## Calculated density, mean nearest-neighbour distance and band gap of crystals that contain oxygen

The density, mean nearest-neighbour distance and band gap of 8 crystals that contain oxygen were calculated with PBE, using Quantum ESPRESSO, and are collected in the table.

```
crystal    structure  density (g/cm³)  mean nearest-neighbour distance (Å)  band gap (eV)
NaSc2AuO4       C2/m             5.42                                2.078           2.37
SrTiAl2O6     P4/mmm             4.71                                1.977           0.41
Zr3HfO8         Immm             6.18                                2.106           3.62
NbRu3O8         Cmmm             6.61                                1.968           0.00
CaMgPt6O8       Pm-3            11.49                                2.117           0.00
BiNO4       I4_1/amd             6.32                                1.561           2.54
Rb2MoO4         C2/m             3.68                                2.097           4.35
BaSc2B2O7        R32             2.78                                1.625           4.27
```

On the whole, the band gap is smaller where the density is higher. The tendency does not hold for Zr3HfO8 and SrTiAl2O6. Although Zr3HfO8 has the higher density of the two (6.18 g/cm³, 4.71 g/cm³), its band gap of 3.62 eV is larger than the 0.41 eV of SrTiAl2O6.

Calculations of this sort leave open whether all these crystals can be made. Some have so far existed only on paper.